On the band gaps of crystals with the zinc-blende structure

Calculations with PBE+SOC in Elk gave the band gaps of 13 crystals with the zinc-blende structure, which are collected in the table below. The structures used here had previously been relaxed with PBE. The mean atomic mass given in the table was not a result of the calculations but followed from the chemical formula.

| crystal | band gap (eV) | mean atomic mass (u) |
|---|---|---|
| AgI | 1.12 | 117 |
| NbC | 0.00 | 52 |
| SiC | 1.37 | 20 |
| CdTe | 0.30 | 120 |
| TaGe | 0.00 | 127 |
| BP | 1.24 | 21 |
| InP | 0.42 | 73 |
| GaSb | 0.00 | 96 |
| GaN | 1.55 | 42 |
| AlP | 1.61 | 29 |
| SnC | 0.60 | 65 |
| GePb | 0.00 | 140 |
| WC | 0.00 | 98 |

Averaged over the 3 crystals that contain phosphorus, the band gap was 1.09 eV, and over the remaining ones 0.49 eV. Crystals with a larger band gap tended to have a lower mean atomic mass. One exception was AgI, whose band gap of 1.12 eV was larger than the 0.00 eV of NbC, while its mean atomic mass, 117 u, was higher than that of NbC, 52 u.